## Bulk modulus, Poisson's ratio, volume per atom and maximum zone-centre phonon frequency without LO shift for a set of crystals of four elements

For 12 crystals of four elements, the bulk modulus, Poisson's ratio, volume per atom and maximum zone-centre phonon frequency without LO shift below were computed with PBE+D3(BJ) using VASP 6.6.1.

| crystal | bulk modulus (GPa) | Poisson's ratio | volume per atom (Å³) | max. phonon at Γ, no LO shift (cm⁻¹) |
|---|---|---|---|---|
| NbAlBr2N2 (Pm) | 56.05 | 0.3185 | 17.27 | 729.74 |
| GeSn3Se4S4 (P3m1) | 36.18 | 0.2515 | 23.22 | 317.63 |
| Al4Te2SeS (Pm) | 28.08 | 0.2626 | 26.72 | 454.35 |
| TiPtSe2S2 (Pm) | 45.84 | 0.2389 | 19.42 | 373.56 |
| LuBiS2O (P4/nmm) | 73.01 | 0.3172 | 20.69 | 524.59 |
| Sb4Te3Se2S (Cm) | 39.89 | 0.2447 | 28.32 | 212.47 |
| BeCdSeS (P3m1) | 62.67 | 0.3238 | 20.48 | 524.08 |
| GeSnSe2S2 (Pm) | 37.54 | 0.2546 | 22.40 | 328.67 |
| Sb2TeSeS (Pm) | 34.22 | 0.2345 | 27.30 | 248.01 |
| WMoSe2S2 (Pm) | 61.27 | 0.1993 | 18.60 | 428.96 |
| GaIn3TeSe3 (Pm) | 26.76 | 0.2582 | 29.40 | 248.37 |
| ZrHfP2Cl2 (Pm) | 32.70 | 0.2291 | 22.77 | 353.39 |

The maximum zone-centre phonon frequency without LO shift is highest for NbAlBr2N2, at 729.74 cm⁻¹, and lowest for Sb4Te3Se2S, at 212.47 cm⁻¹. The maximum zone-centre phonon frequency without LO shift mostly falls as the volume per atom rises: a larger volume per atom tends to come with a lower maximum zone-centre phonon frequency without LO shift.

The trend fails for Al4Te2SeS against GeSnSe2S2. With the larger volume per atom (26.72 Å³ against 22.40 Å³), Al4Te2SeS has the higher maximum zone-centre phonon frequency without LO shift (454.35 cm⁻¹ against 328.67 cm⁻¹). Mean maximum zone-centre phonon frequency without LO shift: 348.46 cm⁻¹ for the 9 crystals that contain selenium, 535.91 cm⁻¹ for the rest.